## Formation energy, lattice parameter a and density for a set of crystals of the Cu3Au type that contain gallium

The following 6 crystals of the Cu3Au type that contain gallium were calculated with r2SCAN in the unnamed code, and the table gives their formation energy, lattice parameter a and density. The mean atomic mass is not a calculated quantity. It follows directly from the chemical formula.

| crystal | formation energy (eV/atom) | a (Å) | density (g/cm³) | mean atomic mass (u) |
|---|---|---|---|---|
| YGa3 | -0.55 | 4.246 | 6.5 | 75 |
| NdGa3 | -0.51 | 4.329 | 7.2 | 88 |
| LaGa3 | -0.47 | 4.449 | 6.6 | 87 |
| GaPt3 | -0.46 | 3.908 | 18.2 | 164 |
| TiGa3 | -0.33 | 3.951 | 6.9 | 64 |
| Ga3Rh | -0.14 | 3.888 | 8.8 | 78 |

In general, the lattice parameter a is smaller where the formation energy is higher. The relation is a tendency, not a rule. LaGa3 and YGa3 do not follow this tendency. LaGa3 has the higher formation energy (-0.47 eV/atom against -0.55 eV/atom), but its lattice parameter a (4.449 Å) is larger than that of YGa3 (4.246 Å). The highest formation energy in the table belongs to Ga3Rh (-0.14 eV/atom), the lowest to YGa3 (-0.55 eV/atom).